This exercise uses calculated data for 14 crystals of space group R-3m. The table gives band gaps, obtained with r2SCAN0 in VASP 6.6.1. The crystal structures were relaxed beforehand with PBEsol. Note on the mass column: it comes from the formula alone, not from the calculations.

| crystal | mean atomic mass (u) | band gap (eV) |
|---|---|---|
| CdPbS2 | 95.93 | 2.3 |
| KNaI2 | 78.97 | 5.9 |
| MgPbS2 | 73.91 | 2.2 |
| Mg2ZnCdSe4 | 67.79 | 2.4 |
| BaCdF4 | 54.29 | 7.2 |
| ScInN2 | 46.95 | 4.2 |
| BaZnF4 | 46.45 | 7.1 |
| BaCaF4 | 42.23 | 9.7 |
| BaMgF4 | 39.60 | 8.6 |
| CdCN2 | 38.11 | 4.6 |
| Mg2ZnCdO4 | 36.30 | 4.5 |
| CaCN2 | 20.03 | 5.8 |
| Li4PCl | 15.70 | 2.4 |
| B | 10.81 | 2.7 |

The largest band gap in the table belongs to BaCaF4, at 9.7 eV. The smallest belongs to MgPbS2, at 2.2 eV. Does the mean atomic mass follow the band gap? For these crystals, no clear pattern emerges.